# Distance to the site's neighbours, substitution energy and change in volume per atom across a set of palladium-doped crystals that contain tin

For 6 palladium-doped crystals that contain tin, the table gives the distance to the site's neighbours, substitution energy and change in volume per atom obtained from MACE-MPA-0 calculations in MACE.

| crystal | crystal structure | defect | mean distance to neighbours (Å) | substitution energy (eV) | change in volume (%) |
|---|---|---|---|---|---|
| HfCo2Sn | Heusler | Pd-doped, cell of 32 atoms | 2.752 | -0.2 | 1.376 |
| ZnPtSn2 | P-3m1 | Pd-doped, cell of 36 atoms | 2.728 | 0.3 | -0.068 |
| SnS2 | Fd-3m | Pd-doped, cell of 24 atoms | 2.430 | 0.9 | -1.462 |
| ZnSnP2 | I-42d | Pd-doped, cell of 32 atoms | 2.364 | 1.1 | -1.869 |
| Cu2ZnSnS4 | I-42m | Pd-doped, cell of 32 atoms | 2.402 | 1.5 | -0.137 |
| SnO2 | I4_1/amd | Pd-doped, cell of 30 atoms | 2.079 | 4.3 | -0.737 |

Crystals with a larger change in volume per atom mostly have a larger distance to the site's neighbours as well. With a change in volume per atom of -0.137 %, Pd-doped Cu2ZnSnS4 exceeds Pd-doped SnS2 (-1.462 %) in this respect, yet the distance to the site's neighbours of Pd-doped Cu2ZnSnS4, 2.402 Å, is smaller than that of Pd-doped SnS2, 2.430 Å. Of all entries, Pd-doped HfCo2Sn shows the largest change in volume per atom and Pd-doped ZnSnP2 the smallest, with 1.376 % and -1.869 % respectively. For the defects, which are neutral, the energies assume that atoms are exchanged with the pure elements.